The table lists the density of states near the Fermi level and formation energy of 10 crystals that contain copper, calculated with PBE in VASP. The mean atomic mass is not a calculated result but follows directly from the formula.

| crystal | structure | mean atomic mass (u) | DOS within 0.2 eV of the Fermi level (states/eV per atom) | formation energy (eV/atom) |
|---|---|---|---|---|
| CuAuSn8 | C222 | 121.0 | 0.45 | −0.026 |
| TlCuPb2O5 | P4/mmm | 84.7 | 0.43 | −0.713 |
| CuBi | NiAs type | 136.3 | 0.42 | 0.095 |
| Mg2ZnCu3 | R-3m | 50.8 | 0.40 | −0.176 |
| SrCu2Sb2 | P-4m2 | 91.6 | 0.40 | −0.082 |
| Cu2Ru2SbAs | P4mm | 87.7 | 0.39 | −0.046 |
| In3CuAg2Sn2 | Pm | 107.6 | 0.38 | 0.044 |
| Sr2CuI2Cl4 | I4/mmm | 70.5 | 0.36 | −1.545 |
| Cu3PtSn4 | P2/m | 107.6 | 0.36 | −0.169 |
| Al5CuMo2 | P4/mmm | 48.8 | 0.13 | −0.272 |

The formation energy ranges from −1.545 eV/atom for Sr2CuI2Cl4 to 0.095 eV/atom for CuBi. There is a positive tendency: where the formation energy is higher, the mean atomic mass is usually higher. Compare Mg2ZnCu3 and TlCuPb2O5: the formation energy is −0.176 eV/atom for Mg2ZnCu3 and −0.713 eV/atom for TlCuPb2O5, so Mg2ZnCu3 has the higher formation energy. Its mean atomic mass is nevertheless lower, at 50.8 u against 84.7 u. Cu2Ru2SbAs and Cu3PtSn4 also run against the tendency. The formation energy of Cu2Ru2SbAs is higher, at −0.046 eV/atom compared with −0.169 eV/atom, but its mean atomic mass, 87.7 u, is lower than that of Cu3PtSn4 (107.6 u).